**Maximum atomic spin moment and maximum gap near the Fermi level of point defects in crystals that contain oxygen**

We list below the maximum atomic spin moment and maximum gap near the Fermi level of 11 point defects in crystals that contain oxygen. None of these numbers is measured: all come from vdW-DF-C09 calculations run in SIESTA 5.4.2. We did not relax the structures with the same method: that step had already been done with PBE.

| crystal | crystal structure | defect | max. spin moment of an atom (μB) | max. gap near the Fermi level (eV) |
|---|---|---|---|---|
| GaInO3 | R-3 | Cd-doped, cell of 40 atoms | 0.1 | 0.914 |
| ScGaCu2O4 | P-3m1 | Cu vacancy, cell of 31 atoms | 0.1 | 1.237 |
| Cs3As5O9 | P31m | As vacancy (site 2 of 2), cell of 33 atoms | 0.6 | 2.483 |
| Li2ZrWO6 | R3 | 8.33% N | 0.7 | 1.911 |
| Zr3TiO8 | I-42m | Nb-doped, cell of 48 atoms | 0.6 | 3.006 |
| ZrSiO4 | I-4m2 | Ta-doped, −3.6% biaxial strain in the (001) plane, cell of 30 atoms | 0.4 | 2.890 |
| LiVNiO4 | Cmcm | Hg-doped, cell of 28 atoms | 1.4 | 0.609 |
| VAl3O6 | R3 | Ti-doped, cell of 40 atoms | 2.0 | 3.043 |
| MgZnO2 | P-4m2 | Au-doped, +2% biaxial strain in the (001) plane, cell of 32 atoms | 0.3 | 0.954 |
| TiTa2NiO8 | Imm2 | Hf-doped, cell of 36 atoms | 1.5 | 0.203 |
| YTaO4 | P2/c | Ta vacancy, cell of 23 atoms | 1.0 | 2.985 |

Of all the crystals in the table, Ti-doped VAl3O6 has the largest maximum gap near the Fermi level, 3.043 eV, and Hf-doped TiTa2NiO8 the smallest, 0.203 eV. For these crystals, the maximum gap near the Fermi level does not rise or fall in any regular way with the maximum atomic spin moment. Of the crystals in the table, 3 contain zirconium. Their mean maximum gap near the Fermi level is 2.602 eV, while that of the others is 1.554 eV.